The table below lists the net spin moment per atom and density of states near the Fermi level of 10 films with (11-20) faces, calculated with r2SCAN in VASP 6.6.1. The structures used here come from an earlier relaxation with PBE, not with the method used for these values.

```json
[
  {"crystal": "CdNiSe2(11-20)", "crystal structure": "R3m", "film": "6.1 Å", "net moment per atom (μB)": 0.3, "DOS within 0.2 eV of the Fermi level (states/eV per atom)": 0.52},
  {"crystal": "TiIn(11-20)", "crystal structure": "WC type", "film": "9.3 Å", "net moment per atom (μB)": 0.6, "DOS within 0.2 eV of the Fermi level (states/eV per atom)": 0.65},
  {"crystal": "AlCoAg(11-20)", "crystal structure": "P3m1", "film": "4.2 Å", "net moment per atom (μB)": 0.6, "DOS within 0.2 eV of the Fermi level (states/eV per atom)": 0.60},
  {"crystal": "CoNiPd(11-20)", "crystal structure": "P3m1", "film": "6.6 Å", "net moment per atom (μB)": 1.1, "DOS within 0.2 eV of the Fermi level (states/eV per atom)": 0.77},
  {"crystal": "PrHg2(11-20)", "crystal structure": "P6/mmm", "film": "5.1 Å", "net moment per atom (μB)": 1.3, "DOS within 0.2 eV of the Fermi level (states/eV per atom)": 1.59},
  {"crystal": "Co2Pd(11-20)", "crystal structure": "CdI2 type", "film": "6.6 Å", "net moment per atom (μB)": 1.4, "DOS within 0.2 eV of the Fermi level (states/eV per atom)": 0.83},
  {"crystal": "Co2Ir(11-20)", "crystal structure": "CdI2 type", "film": "5.3 Å", "net moment per atom (μB)": 1.5, "DOS within 0.2 eV of the Fermi level (states/eV per atom)": 0.89},
  {"crystal": "FePd(11-20)", "crystal structure": "R-3m", "film": "5.4 Å", "net moment per atom (μB)": 1.7, "DOS within 0.2 eV of the Fermi level (states/eV per atom)": 0.67},
  {"crystal": "FeNi(11-20)", "crystal structure": "R-3m", "film": "5.0 Å", "net moment per atom (μB)": 1.9, "DOS within 0.2 eV of the Fermi level (states/eV per atom)": 0.95},
  {"crystal": "FeCo(11-20)", "crystal structure": "WC type", "film": "5.0 Å", "net moment per atom (μB)": 2.4, "DOS within 0.2 eV of the Fermi level (states/eV per atom)": 0.83}
]
```

- The smallest net spin moment per atom belongs to CdNiSe2(11-20), at 0.3 μB. The largest belongs to FeCo(11-20), at 2.4 μB.
- There is a general tendency for the density of states near the Fermi level and the net spin moment per atom to rise together, though not in every case.
- PrHg2(11-20) and FeCo(11-20) go against this. The density of states near the Fermi level of PrHg2(11-20) is higher (1.59 states/eV per atom against 0.83 states/eV per atom), but its net spin moment per atom is smaller than that of FeCo(11-20) (1.3 μB against 2.4 μB).
- For the 3 crystals that contain iron, the average net spin moment per atom is 2.0 μB. For all the others it is 1.0 μB.